A comparison of density, formation energy and mean nearest-neighbour distance among crystals of space group R3m that contain nitrogen

The following table summarises calculated density, formation energy and mean nearest-neighbour distance for 9 crystals of space group R3m that contain nitrogen, obtained with PBE in VASP 6.6.1.

| crystal | density (g/cm³) | formation energy (eV/atom) | mean nearest-neighbour distance (Å) |
|---|---|---|---|
| In2B2SbAsN2 | 5.97 | 0.0517 | 1.8757 |
| GaIn4N5 | 6.52 | 0.0337 | 2.1160 |
| B5As2P2N | 4.03 | -0.0634 | 1.8819 |
| Ga4P3N | 4.31 | -0.2601 | 2.2276 |
| ZrNb2Si2N5 | 6.64 | -0.6739 | 2.0653 |
| Hf2TaNbC2N2 | 12.27 | -1.1490 | 2.2409 |
| Hf2TiN2 | 10.97 | -1.4640 | 2.2198 |
| HfTi3CN3 | 7.57 | -1.5334 | 2.1622 |
| Zr3HfCN3 | 8.56 | -1.5800 | 2.2843 |

In these crystals, a higher formation energy generally goes along with a smaller mean nearest-neighbour distance. A counterexample is provided by Ga4P3N, whose formation energy of -0.2601 eV/atom is higher than the -1.5334 eV/atom of HfTi3CN3, while its mean nearest-neighbour distance of 2.2276 Å is larger than that of HfTi3CN3, which is 2.1622 Å. The formation energy ranges from -1.5800 eV/atom for Zr3HfCN3 to 0.0517 eV/atom for In2B2SbAsN2. For the 4 crystals that contain hafnium, the formation energy averages -1.4316 eV/atom. The remaining entries average -0.1824 eV/atom.

Because PBE usually gives slightly larger volumes than measured, the densities it yields are slightly too low.